**Films with (100) faces and their band gap and electron affinity**

Calculations with PBEsol, run in PySCF, provide the band gap and electron affinity of the 6 films with (100) faces listed below. The crystal structures used in these calculations had previously been relaxed with PBE.

```
crystal            crystal structure                    film  band gap (eV)  electron affinity (eV)
In6BiSb2AsP2(100)                  –  9 Å, Bi at the surface           0.19                    4.06
In3SbAsP(100)                      –  9 Å, As at the surface           0.52                    4.20
Al3SbAs2(100)                  I-4m2                   8.3 Å           0.74                    4.14
AlGa2SbP2(100)                 I-4m2                   4.1 Å           0.89                    3.95
In2AsP(100)                   Pmn2_1                   8.6 Å           0.98                    4.05
BaBrCl(100)                   P4/nmm                   9.9 Å           4.54                    2.46
```

The extremes of the electron affinity in this set are In3SbAsP(100), at 4.20 eV, and BaBrCl(100), at 2.46 eV, the former being the largest and the latter the smallest. A larger band gap is usually accompanied by a smaller electron affinity in this table.

An exception is In3SbAsP(100) compared with In6BiSb2AsP2(100). Its band gap is larger: 0.52 eV versus 0.19 eV. Its electron affinity is larger: 4.20 eV versus 4.06 eV. The 3 crystals that contain indium have a mean electron affinity of 4.10 eV, compared with 3.52 eV for the others.